For 15 crystals that contain sodium, maximum atomic spin moments were computed at the PBEsol level with Quantum ESPRESSO, as listed below. Unlike the other columns, mean atomic mass follows directly from the formula.

| crystal | structure | mean atomic mass (u) | max. spin moment of an atom (μB) |
|---|---|---|---|
| Na2NiO2 | P-3m1 | 27.3 | 1.0 |
| NaMn3CrO8 | P-1 | 28.3 | 2.4 |
| Na2MnO3 | C2/m | 24.8 | 2.5 |
| NaLaMn2O6 | P4/mmm | 36.8 | 2.3 |
| NaTi2O4 | Pnma | 26.1 | 0.3 |
| Na2CuO2 | I4/mmm | 28.3 | 0.4 |
| NaV2O4 | spinel | 27.0 | 1.1 |
| NaCoF4 | Cmmm | 26.3 | 2.9 |
| Na3TiCo2O6 | C2/m | 27.6 | 0.4 |
| CsNaNiF4 | I4mm | 41.5 | 1.6 |
| NaLiTa3MnO8 | R3m | 54.0 | 3.6 |
| K2Na4MnCl8 | I4/mmm | 33.9 | 4.3 |
| Na4FeO3 | Cc | 24.5 | 3.0 |
| Na2ZnFeAs2 | P-4m2 | 52.8 | 2.6 |
| NaCrO2 | R-3m | 26.7 | 2.4 |

Of all entries, K2Na4MnCl8 reaches the largest maximum atomic spin moment (4.3 μB), while NaTi2O4 has the smallest (0.3 μB). Sorting by maximum atomic spin moment gives no recognizable pattern in mean atomic mass.